# Computed volume per atom and formation energy for crystals that contain selenium

The table lists the volume per atom and formation energy of 12 crystals that contain selenium, calculated with RPBE in SIESTA 5.4.2. The mean atomic mass in the table follows from the formula and is not a calculated result.

| crystal | volume per atom (Å³) | formation energy (eV/atom) | mean atomic mass (u) |
|---|---|---|---|
| Hg4Te3Se (P-43m) | 35.3 | -0.338 | 158.02 |
| SnSe (rock salt) | 29.5 | -0.436 | 98.84 |
| Cd3Pb3Te3Se2S (Cm) | 30.2 | -0.439 | 127.64 |
| BeCdSeS (P3m1) | 22.2 | -0.488 | 58.11 |
| Cd7Se5S2 (Immm) | 23.8 | -0.502 | 88.99 |
| ZnCd3Hg2Se5S (P3m1) | 30.0 | -0.535 | 102.56 |
| Cd5TeSe2S2 (R3m) | 31.1 | -0.587 | 91.17 |
| Cd3HgSe2S2 (P3m1) | 28.8 | -0.615 | 94.99 |
| ZnCd3Se2S2 (P3m1) | 27.1 | -0.684 | 78.08 |
| Al5AgSe8 (F-43m) | 23.3 | -0.769 | 62.47 |
| Mg2GeSe3 (P-3m1) | 22.9 | -0.915 | 59.69 |
| Mg2HgSe3 (P-3m1) | 23.1 | -0.934 | 81.02 |

Where the mean atomic mass is higher, the volume per atom is mostly larger too. SnSe departs from this tendency: its mean atomic mass is higher than that of Cd5TeSe2S2 (98.84 u against 91.17 u), yet its volume per atom is smaller (29.5 Å³ against 31.1 Å³). The volume per atom ranges from 22.2 Å³ for BeCdSeS to 35.3 Å³ for Hg4Te3Se.